For 10 crystals that contain palladium, the density of states near the Fermi level and volume per atom were calculated with r2SCAN+rVV10 using the unnamed plane-wave code. The results are given in the table below. The mean atomic mass column was determined from the composition alone and did not depend on the calculations.

| crystal | mean atomic mass (u) | DOS within 0.2 eV of the Fermi level (states/eV per atom) | volume per atom (Å³) |
|---|---|---|---|
| YPd2Si2 (I4/mmm) | 71.6 | 0.46 | 16.8 |
| AgPd2Sn (Heusler) | 109.9 | 0.36 | 16.5 |
| CaPd5 (P6/mmm) | 95.4 | 0.84 | 17.6 |
| SrPdS2O (Cmcm) | 54.8 | 0.41 | 18.4 |
| AuPd5C2 (C2) | 94.1 | 0.31 | 13.3 |
| Pd4Pt2Si3 (Amm2) | 100.0 | 0.18 | 14.2 |
| NiPdGe (P4/nmm) | 79.2 | 0.16 | 13.3 |
| SrPdGe3 (I4mm) | 82.4 | 0.36 | 20.4 |
| CuAgPdSn (R3m) | 99.1 | 0.31 | 16.0 |
| Sr2InPd2 (C2/c) | 100.6 | 0.36 | 25.2 |

The volume per atom tended to be larger where the density of states near the Fermi level was higher, with some exceptions. Compared with SrPdGe3, YPd2Si2 had a higher density of states near the Fermi level (0.46 states/eV per atom against 0.36 states/eV per atom) but a smaller volume per atom (16.8 Å³ against 20.4 Å³), contrary to the trend.